## Point defects in crystals that contain copper, calculated maximum shift of a host atom and outward shift of the neighbours

This table holds calculated maximum shift of a host atom and outward shift of the neighbours for 8 point defects in crystals that contain copper. The calculations used PET-OMAD-S and were run in UPET 0.3.1.

| crystal | crystal structure | defect | max. shift of a host atom (Å) | mean outward shift of neighbours (Å) |
|---|---|---|---|---|
| CuP2 | P2_1/c | Cu-on-P antisite (5-fold site), cell of 24 atoms | 0.321 | 0.1 |
| CuTe | – | Cu vacancy, sheet, cell of 31 atoms | 0.146 | -0.1 |
| InNi2CuSb | P3m1 | In-on-Sb antisite, cell of 30 atoms | 0.064 | 0.0 |
| Cu6SnO8 | Fm-3m | Sn-on-Cu antisite, cell of 30 atoms | 0.072 | 0.0 |
| Cu7Ir | P4/mmm | Cu vacancy (site 2 of 4), cell of 31 atoms | 0.051 | 0.0 |
| In5CuSe8 | F-43m | Cu-on-Se antisite (next to 1 Cu and 3 In), cell of 28 atoms | 0.337 | 0.0 |
| ZrCuSi2 | P4/nmm | Zr vacancy, cell of 31 atoms | 0.125 | -0.1 |
| Zr2CuSb3 | P-4m2 | Sb vacancy (8-fold site), cell of 23 atoms | 0.067 | 0.0 |

No clear link between the maximum shift of a host atom and the outward shift of the neighbours is seen here. For the Cu-on-Se antisite in In5CuSe8 the maximum shift of a host atom is 0.337 Å, the largest value here. For the Cu vacancy in Cu7Ir it is 0.051 Å, the smallest value.